# Calculated mean nearest-neighbour distance, density and band gap for crystals that contain selenium

The table summarizes the mean nearest-neighbour distance, density and band gap computed for 12 crystals that contain selenium, using the PBEsol method as implemented in VASP 6.6.1.

| crystal | mean nearest-neighbour distance (Å) | density (g/cm³) | band gap (eV) |
|---|---|---|---|
| HgSe2C2 (Pc) | 1.721 | 4.872 | 1.805 |
| Na4SeSO8 (F222) | 1.795 | 2.938 | 3.653 |
| Y2SeO2 (I4/mmm) | 2.414 | 5.589 | 2.120 |
| ZnCd4Se3S2 (Imm2) | 2.482 | 5.310 | 0.691 |
| SiSnSe4 (P2_1/c) | 2.506 | 5.542 | 0.000 |
| MgGeSe3 (R-3) | 2.566 | 4.984 | 0.000 |
| ZrHfSiSnSe8 (Pmmm) | 2.572 | 5.826 | 0.000 |
| Mg4Te2SeS (R3m) | 2.596 | 3.365 | 1.486 |
| Zn4Se3S (Pm-3m) | 2.609 | 6.200 | 0.000 |
| In2CdSe4 (P-42m) | 2.613 | 5.519 | 0.867 |
| Sn6TeSe2S3 (P2/m) | 2.933 | 5.848 | 0.000 |
| SnSe (NiAs type) | 2.997 | 6.157 | 0.000 |

Among the crystals listed, Zn4Se3S exhibits the highest density, at 6.200 g/cm³, while Na4SeSO8 exhibits the lowest, at 2.938 g/cm³. A broad inverse correlation between density and band gap is observed, with a higher density mostly going together with a smaller band gap. One counterexample is found in Y2SeO2, whose density is higher than that of MgGeSe3 (5.589 g/cm³ against 4.984 g/cm³) while its band gap is larger (2.120 eV against 0.000 eV). The 4 crystals that contain tin show a mean density of 5.843 g/cm³, compared with 4.847 g/cm³ for the remaining ones.